# The mean nearest-neighbour distance and maximum zone-centre phonon frequency without LO shift of crystals of space group R3c

The values in the table are the mean nearest-neighbour distance and maximum zone-centre phonon frequency without LO shift of 11 crystals of space group R3c, each calculated with MACE-MPA-0 in MACE.

| crystal | mean nearest-neighbour distance (Å) | max. phonon at Γ, no LO shift (cm⁻¹) |
|---|---|---|
| GaInSe3 | 2.515 | 206 |
| TiRuO3 | 2.017 | 537 |
| LaYO3 | 2.284 | 562 |
| CuSnO3 | 2.064 | 583 |
| GaInO3 | 1.997 | 605 |
| GdGaO3 | 2.033 | 664 |
| FeSbO3 | 1.986 | 664 |
| CrInO3 | 2.044 | 666 |
| TiAlO3 | 1.903 | 678 |
| CrGaO3 | 1.951 | 696 |
| Ag3PO3 | 1.939 | 802 |

Among these crystals, Ag3PO3 had the highest maximum zone-centre phonon frequency without LO shift, at 802 cm⁻¹, and GaInSe3 the lowest, at 206 cm⁻¹. Crystals with a larger mean nearest-neighbour distance mostly had a lower maximum zone-centre phonon frequency without LO shift. Not every pair followed this tendency. CrInO3 had the larger mean nearest-neighbour distance (2.044 Å against 1.997 Å for GaInO3), yet its maximum zone-centre phonon frequency without LO shift was higher: 666 cm⁻¹ against 605 cm⁻¹. The mean maximum zone-centre phonon frequency without LO shift was 492 cm⁻¹ for the 3 crystals that contain indium and 648 cm⁻¹ for the remainder.